**Table of elastic constant C33, elastic constant C12, mean nearest-neighbour distance and density for crystals of space group R3m that contain tin**

For 11 crystals of space group R3m that contain tin I ran PET-OMAD-S calculations in UPET. The table shows the resulting elastic constant C33, elastic constant C12, mean nearest-neighbour distance and density.

```
crystal,C33 (GPa),C12 (GPa),mean nearest-neighbour distance (Å),density (g/cm³)
Zn3Pt3Sn2,69,151.33,2.59,11.296
SiSn2Pb5,58,24.82,2.82,7.357
Ge2SnPb2,65,29.97,2.70,7.004
CdSnBiAs,54,37.12,2.69,6.636
CdSnAsN,127,86.36,2.32,6.356
Si2GeSn2C3,137,80.10,2.05,5.378
Si4Ge4SnC,166,54.09,2.27,4.410
Si5Ge2Sn3,117,43.79,2.46,4.369
Si4SnC5,475,103.59,1.91,4.238
Si5Sn3,120,43.13,2.45,4.116
Si7GeSn2,138,46.72,2.40,3.679
```

The mean nearest-neighbour distance and the elastic constant C12 run against each other fairly well: a larger mean nearest-neighbour distance mostly means a lower elastic constant C12, with some exceptions. It doesn't hold for every pair. For Zn3Pt3Sn2 I get a mean nearest-neighbour distance of 2.59 Å and an elastic constant C12 of 151.33 GPa, for Si4Ge4SnC a mean nearest-neighbour distance of 2.27 Å and an elastic constant C12 of 54.09 GPa, so Zn3Pt3Sn2 has the larger mean nearest-neighbour distance but its elastic constant C12 is higher. The elastic constant C12 ranges from 24.82 GPa for SiSn2Pb5 up to 151.33 GPa for Zn3Pt3Sn2.

Keep in mind that these calculations say nothing about whether every crystal here can be made. Some are only hypothetical.